### Computed change in volume per atom and distance to the site's neighbours for point defects in crystals that contain arsenic

For 19 point defects in crystals that contain arsenic, the table gives the change in volume per atom and distance to the site's neighbours obtained from GFN1-xTB calculations in tblite.

\begin{tabular}{lrrrr}
\hline
crystal & crystal structure & defect & change in volume (\%) & mean distance to neighbours (Å) \\
\hline
Ga3InAs4 & P3m1 & Se-doped, cell of 48 atoms & 1.219 & 2.58 \\
In2AsP & P-4m2 & 25\% Sn & 3.848 & 2.76 \\
Al3Ga3SbAs3P2 & P31m & Si-doped, cell of 36 atoms & -0.391 & 2.38 \\
GaIn2As2P & P3m1 & Pb-doped, cell of 24 atoms & 2.026 & 2.69 \\
AlGa7As8 & Pm & N-doped, cell of 32 atoms & -3.638 & 2.17 \\
Al2Ga3As5 & Cm & P-doped, cell of 30 atoms & -0.433 & 2.41 \\
Al4BAs5 & R3m & Zn-doped, cell of 30 atoms & 0.660 & 2.49 \\
Al3Ga4As7 & C2 & Ge-doped, cell of 28 atoms & 1.184 & 2.58 \\
GaAs & zinc blende & 6.25\% Sb & 1.598 & 2.74 \\
AlGa2AsP2 & P3m1 & S-doped, cell of 24 atoms & 1.734 & 2.48 \\
GaB5As6 & Pmm2 & Pb-doped, cell of 24 atoms & 8.175 & 2.59 \\
InAs & zinc blende & 12.5\% Mg & -2.951 & 2.49 \\
Ga5As4P & I-4 & Sn-doped, cell of 30 atoms & 1.192 & 2.69 \\
Al4GaAs5 & Cm & 25\% Cd & 6.981 & 2.76 \\
Ga2AsP & R3m & Sn-doped, cell of 28 atoms & 1.243 & 2.67 \\
Al2Ga2BiAs3 & Pm & P-doped, cell of 32 atoms & -0.444 & 2.51 \\
Al4As3P & Amm2 & N-doped, cell of 32 atoms & -3.391 & 2.05 \\
Ga6BiAs5 & Cm & Si-doped, cell of 36 atoms & 0.040 & 2.39 \\
In4As3P & P-42m & Sn-doped, +1.6\% biaxial strain in the (001) plane, cell of 32 atoms & 1.553 & 2.78 \\
\hline
\end{tabular}

- The distance to the site's neighbours and the change in volume per atom tend to rise together: crystals with a larger distance to the site's neighbours mostly show a larger change in volume per atom.
- With a distance to the site's neighbours of 2.78 Å, Sn-doped In4As3P exceeds Pb-doped GaB5As6 (2.59 Å) in this respect, yet the change in volume per atom of Sn-doped In4As3P, 1.553 %, is smaller than that of Pb-doped GaB5As6, 8.175 %.
- Another exception is Sn-doped Ga5As4P compared with S-doped AlGa2AsP2. Although the distance to the site's neighbours of Sn-doped Ga5As4P is larger (2.69 Å versus 2.48 Å), its change in volume per atom (1.192 %) is smaller than that of S-doped AlGa2AsP2 (1.734 %).
- With a distance to the site's neighbours of 2.58 Å for Ge-doped Al3Ga4As7 and 2.59 Å for Pb-doped GaB5As6, the two are almost alike in this respect, while their changes in volume per atom of 1.184 % and 8.175 % differ clearly.
- At 8.175 %, the change in volume per atom of Pb-doped GaB5As6 is the largest in the set. That of N-doped AlGa7As8, −3.638 %, is the smallest.